### Crystals that contain scandium: band gap, density and mean nearest-neighbour distance

This table covers 9 crystals that contain scandium. The band gap, density and mean nearest-neighbour distance shown for each were calculated with AM05, with SIESTA as the code.

```
crystal,structure,band gap (eV),density (g/cm³),mean nearest-neighbour distance (Å)
ScAl2N3,P3m1,2.88,3.3,1.9311
ScAuO2,P6_3/mmc,1.81,8.4,2.0644
ScGaN2,R-3m,1.39,5.7,2.1705
ScAlBi2O6,P-6m2,1.21,7.0,2.0558
ScGaIn4N6,P3,0.96,6.2,2.0671
Y2Sc3InN6,Cm,0.60,5.6,2.2696
NaScBi2As2,Pmm2,0.00,6.9,2.8856
ScAu,CsCl type,0.00,10.7,2.9024
YScCu2,P4/mmm,0.00,6.0,2.8703
```

- The mean band gap is 1.46 eV for the group of 4 crystals that contain nitrogen, against 0.60 eV outside that group.
- Crystals with a larger mean nearest-neighbour distance tend to have a smaller band gap, though not in every case.
- For ScAuO2 against ScAlBi2O6 it works the other way: the larger mean nearest-neighbour distance belongs to ScAuO2 (2.0644 Å against 2.0558 Å), but the band gap of ScAuO2 is larger (1.81 eV against 1.21 eV).